### Calculated longitudinal speed of sound, Debye temperature and elastic constant C11 of crystals that contain lithium

The table lists the longitudinal speed of sound, Debye temperature and elastic constant C11 of 15 crystals that contain lithium, calculated with SevenNet-0 in SevenNet.

```
crystal,longitudinal speed of sound (km/s),elastic Debye temperature (K),C11 (GPa)
Li2NbVO6 (R-3),7.36,637.0,232.8
LiMgAlF6 (P-31c),6.83,603.2,140.0
LiMg (CsCl type),5.74,356.0,33.4
LiScF4 (R-3m),5.47,422.4,131.2
K2LiAlF6 (Fm-3m),5.31,416.6,67.4
Li3As (Fm-3m),5.10,367.8,54.6
LiMg2Cd3O8 (R3m),4.90,322.5,119.3
LiTaNbAgO6 (R3),4.78,349.2,162.9
LiIr2Si (Heusler),4.71,311.7,283.9
Li3Y (Fm-3m),4.26,250.7,31.4
LiPbBO4 (I-4),4.04,314.8,98.5
LiAgO (I4/mmm),3.87,281.0,83.0
LiTlF4 (R-3m),3.52,214.3,98.9
LiSbSe2 (R-3m),3.46,212.0,67.4
LiTaTe2 (P6_3/mmc),3.08,178.8,77.0
```

Across the table the longitudinal speed of sound ranges from 3.08 km/s for LiTaTe2 to 7.36 km/s for Li2NbVO6. There is a general tendency for the Debye temperature to be higher in crystals where the longitudinal speed of sound is higher.

An exception appears with LiMg, whose longitudinal speed of sound of 5.74 km/s exceeds that of K2LiAlF6 (5.31 km/s). Its Debye temperature, 356.0 K, is nevertheless lower than that of K2LiAlF6, 416.6 K. Averaged over the 3 crystals that contain magnesium, the longitudinal speed of sound is 5.82 km/s. For the rest it is 4.58 km/s.